For 7 crystals that contain vanadium, the maximum atomic spin moment and elastic constant C44 were calculated with r2SCAN using the unnamed code, and the results are given below.

```
crystal    structure  max. spin moment of an atom (μB)  C44 (GPa)
VAg3          P4/mmm                               2.3       55.6
VRuGe2       Heusler                               2.2        2.4
VAu3          P4/mmm                               2.1       51.2
VPt3      Cu3Au type                               1.7      143.2
Ti2VPt       Heusler                               1.6       69.9
SrVNiAs2       I-4m2                               1.5       24.5
VO2           I4/mmm                               0.8       17.0
```

For these crystals, knowing the maximum atomic spin moment says little about the elastic constant C44. The elastic constant C44 of VPt3, 143.2 GPa, is the highest value in the table, and that of VRuGe2, 2.4 GPa, is the lowest.